# Calculated change in volume per atom, distance to the site's neighbours and maximum gap near the Fermi level of point defects in crystals that contain germanium

For 12 point defects in crystals that contain germanium, the change in volume per atom, distance to the site's neighbours and maximum gap near the Fermi level below were calculated with LDA in CP2K.

```
crystal    crystal structure                      defect  change in volume (%)  mean distance to neighbours (Å)  max. gap near the Fermi level (eV)
SiGe             zinc blende                     3.7% In                  1.08                            2.519                               0.338
SiGe3                    R3m  As-doped, cell of 28 atoms                  0.69                            2.477                               0.441
Si3Ge7                   R3m   P-doped, cell of 30 atoms                 -0.53                            2.373                               0.240
Si3Ge2                   R3m                     5.56% B                 -3.02                            2.059                               0.427
Ge2Bi2Te5              P-3m1  As-doped, cell of 36 atoms                 -1.93                            2.876                               0.372
CdGeP2                 I-42d                      25% In                  1.87                            2.539                               0.542
MgGeP2                 I-42d  Bi-doped, cell of 32 atoms                  2.90                            2.652                               0.624
Si5Ge3                    Pm   C-doped, cell of 32 atoms                 -4.08                            2.002                               0.262
Ge4SnTe4S                R3m                    8.33% Br                 -1.05                            2.935                               0.344
Si7Ge                   P3m1  Sb-doped, cell of 32 atoms                  1.27                            2.534                               0.226
GeO2                  rutile                    12.5% Se                  3.52                            1.986                               1.854
GeBi4Te7               P-3m1  Si-doped, cell of 36 atoms                 -2.04                            2.794                               0.221
```

The distance to the site's neighbours ranges from 1.986 Å for GeO2 with 12.5% Se to 2.935 Å for Ge4SnTe4S with 8.33% Br. No clear link between maximum gap near the Fermi level and distance to the site's neighbours appears in these data. The mean distance to the site's neighbours is 2.868 Å among the 3 crystals that contain tellurium and 2.349 Å among the rest.